Calculated defect formation energy and gap between filled and empty levels for point defects in crystals that contain selenium

The table lists the defect formation energy and gap between filled and empty levels of 8 point defects in crystals that contain selenium, all calculated with PBE in GPAW.

\begin{tabular}{lrrrr}
\hline
crystal & crystal structure & defect & defect formation energy (eV) & gap between filled and empty levels (eV) \\
\hline
InAuSe2 & – & Au-on-Se antisite (4-fold site), sheet, cell of 36 atoms & 2.11 & 0.000 \\
Mg8SeS7 & P3m1 & Mg vacancy (site 7 of 8), cell of 47 atoms & 6.03 & 0.000 \\
Zn2SeS & P-4m2 & Se-on-S antisite, +3\% biaxial strain in the (001) plane, cell of 32 atoms & 0.15 & 1.282 \\
ZnCdTeSe & Cm & Zn-on-Cd antisite, +2.25\% biaxial strain in the (11-20) plane, cell of 32 atoms & 0.09 & 0.372 \\
Sb4Te3Se3 & Pm & Te-on-Sb antisite (site 3 of 4), cell of 30 atoms & 1.01 & 0.000 \\
Zn2TeSe & P3m1 & Te interstitial, cell of 37 atoms & 2.30 & 0.346 \\
Zn3Se2S & P6\_3mc & S-on-Se antisite (site 1 of 2), cell of 36 atoms & -0.22 & 1.296 \\
Mg2SeS & R-3m & Mg vacancy, cell of 27 atoms & 4.19 & 0.000 \\
\hline
\end{tabular}

Crystals with a higher defect formation energy tend to have a smaller gap between filled and empty levels. Not every pair fits, however. Compared with the Te-on-Sb antisite in Sb4Te3Se3, the Te interstitial in Zn2TeSe has the higher defect formation energy, 2.30 eV against 1.01 eV, and still its gap between filled and empty levels of 0.346 eV is larger than the 0.000 eV of the Te-on-Sb antisite in Sb4Te3Se3. Among the crystals, 4 contain zinc. Their gap between filled and empty levels averages 0.824 eV, while that of the others averages 0.000 eV. The defects are neutral, and their energies refer to atoms exchanged with the pure elements.